Values of maximum atomic spin moment and work function for 9 films with (11-20) faces follow. They were calculated with LDA in the unnamed code.

<table>
<tr><th>crystal</th><th>crystal structure</th><th>film</th><th>max. spin moment of an atom (μB)</th><th>work function (eV)</th></tr>
<tr><td>NaFeO2(11-20)</td><td>R-3m</td><td>7.1 Å</td><td>2.7</td><td>3.570</td></tr>
<tr><td>TiAlO3(11-20)</td><td>R3c</td><td>4.9 Å</td><td>0.7</td><td>3.853</td></tr>
<tr><td>CaMn2AsP(11-20)</td><td>P3m1</td><td>7.5 Å</td><td>2.5</td><td>3.976</td></tr>
<tr><td>CdNiO2(11-20)</td><td>P3m1</td><td>4.9 Å</td><td>1.5</td><td>4.849</td></tr>
<tr><td>Fe3CoNiPt(11-20)</td><td>P3m1</td><td>4.0 Å</td><td>2.9</td><td>5.078</td></tr>
<tr><td>FeCo2Pt3(11-20)</td><td>–</td><td>8 Å, Fe at the surface</td><td>3.0</td><td>5.158</td></tr>
<tr><td>CoPt(11-20)</td><td>R-3m</td><td>5.3 Å</td><td>2.0</td><td>5.263</td></tr>
<tr><td>Co2NiPt3(11-20)</td><td>–</td><td>8 Å, Ni at the surface</td><td>1.9</td><td>5.301</td></tr>
<tr><td>Co2Pt3Ir(11-20)</td><td>–</td><td>8 Å, Ir at the surface</td><td>1.8</td><td>5.530</td></tr>
</table>

No clear link between work function and maximum atomic spin moment appears in these data. Of all entries, Co2Pt3Ir(11-20) has the largest work function and NaFeO2(11-20) the smallest work function, at 5.530 eV and 3.570 eV.